### Calculated density and mean nearest-neighbour distance of crystals of space group Cm

The table below lists the calculated density and mean nearest-neighbour distance of 12 crystals of space group Cm, obtained with PBE in the unnamed plane-wave code. The mean atomic mass is not a calculated result: it follows directly from the formula.

```
crystal       density (g/cm³)  mean atomic mass (u)  mean nearest-neighbour distance (Å)
Sr4Cd4Pb3Te3             6.27                 128.9                                 3.11
Ge2Sn2C                  5.80                  78.9                                 2.29
Cu2AuSn3                 9.01                 113.4                                 2.65
ZnCd4Hg3Se8              6.20                 109.3                                 2.63
Nb3CoNi7                 8.98                  68.0                                 2.55
La6MgPb                  6.49                 133.1                                 3.43
Mg2InAgSe4               4.36                  73.4                                 2.59
Si5GePb2                 5.13                  78.4                                 2.49
Mg7HgSe2S6               3.06                  45.1                                 2.49
Ta3Se2S2                 9.72                 109.3                                 2.52
KBaAl2Au2                6.43                 104.1                                 2.84
Sc3GaB2N6                3.97                  25.9                                 1.78
```

At the top of the range stands La6MgPb, with a mean nearest-neighbour distance of 3.43 Å. At the bottom stands Sc3GaB2N6, with 1.78 Å. Mean atomic mass and mean nearest-neighbour distance tend to move together here, a higher mean atomic mass mostly coming with a larger mean nearest-neighbour distance. Ge2Sn2C runs against this trend. Its mean atomic mass is higher than that of Nb3CoNi7 (78.9 u against 68.0 u), yet its mean nearest-neighbour distance is smaller (2.29 Å against 2.55 Å). Ta3Se2S2 and Mg2InAgSe4 do not follow the tendency either. Here Ta3Se2S2 has the higher mean atomic mass, at 109.3 u against 73.4 u for Mg2InAgSe4, while its mean nearest-neighbour distance is smaller, with 2.52 Å against 2.59 Å.